The table below lists the bulk modulus, minimum direct gap and Young's modulus of 8 crystals of four elements, calculated with PBEsol in the unnamed code.

```
crystal     structure  bulk modulus (GPa)  minimum direct gap (eV)  Young's modulus (GPa)
AlGa2In3N6         Cm              156.87                     0.68                    186
SrCaZr2O6       Fm-3m              165.63                     3.30                    231
Mg2CdHgTe4       P3m1               38.57                     0.57                     33
HfTiGe2O8         I-4              223.38                     2.70                    212
MgAlInO4          R3m              165.69                     2.79                    177
YSc2InN4       I4/mmm              189.61                     0.61                    301
MgCdSeS          P3m1               53.19                     1.63                     43
Cs2GePbCl6      Fm-3m               27.74                     1.20                     32
```

Young's modulus and bulk modulus follow each other loosely: the crystals with a higher Young's modulus are mostly those with a higher bulk modulus. An exception is found for AlGa2In3N6 and MgAlInO4: AlGa2In3N6 has the higher Young's modulus of the two (186 GPa against 177 GPa), yet its bulk modulus is lower (156.87 GPa against 165.69 GPa). The lowest bulk modulus is obtained for Cs2GePbCl6 (27.74 GPa) and the highest bulk modulus for HfTiGe2O8 (223.38 GPa).